This table gives bulk modulus and formation energy for 12 crystals of space group P-62m. They were computed in UPET at the PET-OMat-S level.

```json
[
  {"crystal": "Co9Rh2Ir", "bulk modulus (GPa)": 188.86, "formation energy (eV/atom)": 0.04},
  {"crystal": "Ta6Si2B", "bulk modulus (GPa)": 210.15, "formation energy (eV/atom)": -0.50},
  {"crystal": "TiAgGe", "bulk modulus (GPa)": 110.18, "formation energy (eV/atom)": -0.21},
  {"crystal": "Hf6Ga2W", "bulk modulus (GPa)": 113.60, "formation energy (eV/atom)": -0.19},
  {"crystal": "VPdSi", "bulk modulus (GPa)": 156.71, "formation energy (eV/atom)": -0.48},
  {"crystal": "Ti3Pt3Si2Ge", "bulk modulus (GPa)": 173.13, "formation energy (eV/atom)": -0.87},
  {"crystal": "VFeGe", "bulk modulus (GPa)": 157.47, "formation energy (eV/atom)": -0.22},
  {"crystal": "TaMnSi", "bulk modulus (GPa)": 185.48, "formation energy (eV/atom)": -0.58},
  {"crystal": "ThCoPb", "bulk modulus (GPa)": 103.36, "formation energy (eV/atom)": -0.26},
  {"crystal": "YGaPt", "bulk modulus (GPa)": 104.41, "formation energy (eV/atom)": -1.09},
  {"crystal": "Ba2NaLiSb2", "bulk modulus (GPa)": 27.57, "formation energy (eV/atom)": -0.87},
  {"crystal": "RuWSi", "bulk modulus (GPa)": 258.16, "formation energy (eV/atom)": -0.24}
]
```

No clear connection between the bulk modulus and the formation energy appears in these data. The bulk modulus is highest for RuWSi (258.16 GPa) and lowest for Ba2NaLiSb2 (27.57 GPa).